The following table contains calculated values of mean nearest-neighbour distance and density of states near the Fermi level for 10 crystals that contain platinum. The calculations were carried out in the unnamed code with r2SCAN+SOC.

<table>
<tr><th>crystal</th><th>structure</th><th>mean nearest-neighbour distance (Å)</th><th>DOS within 0.2 eV of the Fermi level (states/eV per atom)</th></tr>
<tr><td>NiPtSi2</td><td>Pmc2_1</td><td>2.3168</td><td>0.22</td></tr>
<tr><td>Cu2Pt</td><td>Cmcm</td><td>2.5934</td><td>0.31</td></tr>
<tr><td>PdPt3</td><td>I4/mmm</td><td>2.7772</td><td>1.60</td></tr>
<tr><td>AlPt</td><td>P2_13</td><td>2.6009</td><td>0.15</td></tr>
<tr><td>Pt3Ru</td><td>P4/mmm</td><td>2.7082</td><td>1.18</td></tr>
<tr><td>Pt3Rh</td><td>P4/mmm</td><td>2.7300</td><td>1.69</td></tr>
<tr><td>AuPt7</td><td>Fm-3m</td><td>2.8007</td><td>1.29</td></tr>
<tr><td>PtSi</td><td>Pnma</td><td>2.4137</td><td>0.23</td></tr>
<tr><td>CuPt8</td><td>I4/mmm</td><td>2.7147</td><td>1.13</td></tr>
<tr><td>PtSe2</td><td>Pnnm</td><td>2.5251</td><td>0.46</td></tr>
</table>

In general, the density of states near the Fermi level tends to be higher where the mean nearest-neighbour distance is larger. This is a tendency, not a strict rule. Not all crystals follow the trend, as AlPt and PtSi show. The mean nearest-neighbour distance is larger for AlPt (2.6009 Å versus 2.4137 Å), but the density of states near the Fermi level of AlPt, 0.15 states/eV per atom, is lower than that of PtSi, 0.23 states/eV per atom.